### Calculated effective hole mass and mean nearest-neighbour distance for crystals that contain aluminium

Here we look at 14 crystals that contain aluminium. Their effective hole mass and mean nearest-neighbour distance were calculated with RPBE+D3 in VASP and are given in the table. The mean atomic mass simply follows from each formula and does not come from the calculations.

```
crystal	structure	hole mass (mₑ)	mean nearest-neighbour distance (Å)	mean atomic mass (u)
AlGaCdTe4	I-4	0.29	2.676	102.79
InAlSb2	Pmn2_1	0.08	2.720	96.33
AlInAs2	Pmn2_1	0.13	2.510	72.91
Ga3AlAs4	Amm2	0.11	2.472	66.98
Al2TeSe	R3m	0.39	2.562	65.13
Al2SbAs	P-4m2	0.20	2.546	62.66
Al4SbAs3	P3m1	0.27	2.498	56.81
AlGaIn2S6	P-6m2	0.91	2.455	51.87
AlInP2	Pmn2_1	0.33	2.414	50.94
AlB3As4	P-43m	0.22	2.172	44.89
InAlN2	Pmn2_1	0.44	1.957	42.45
AlGaIn2O6	P-6m2	2.04	1.987	42.23
Al4SeS3	P-6m2	0.65	2.360	35.38
Al4SeS3	P-3m1	0.65	2.360	35.38
```

Of the crystals in the table, InAlSb2 has the largest mean nearest-neighbour distance, at 2.720 Å, and InAlN2 has the smallest mean nearest-neighbour distance, at 1.957 Å. As a rule of thumb for this table, the mean atomic mass is higher in crystals whose mean nearest-neighbour distance is larger. Al4SeS3 (P-6m2) and InAlN2 go against this. Although Al4SeS3 (P-6m2) has the larger mean nearest-neighbour distance of the two, 2.360 Å against 1.957 Å, its mean atomic mass is lower, 35.38 u against 42.45 u.